Below are 7 sheets that contain tellurium. The work function and density of states near the Fermi level shown for them are LDA results from Quantum ESPRESSO. All structures had already been relaxed with PBE+D3(BJ). The values here were calculated on those structures.

```
crystal	form	work function (eV)	DOS within 0.2 eV of the Fermi level (states/eV per atom)
FeTe	3 layers	4.54	0.801
PtTe2	parallel, Te over a deeper Te	4.60	0.296
HfTe2	parallel, Te over a deeper Te	5.01	0.279
TiTe2	parallel, Te over Te	5.06	0.498
TaWTe4	2 layers	5.11	0.544
Ti2PTe2	single layer	5.13	0.529
ZrTe2	2 layers	5.13	0.324
```

Put the density of states near the Fermi level next to the work function. No clear pattern shows up in this set.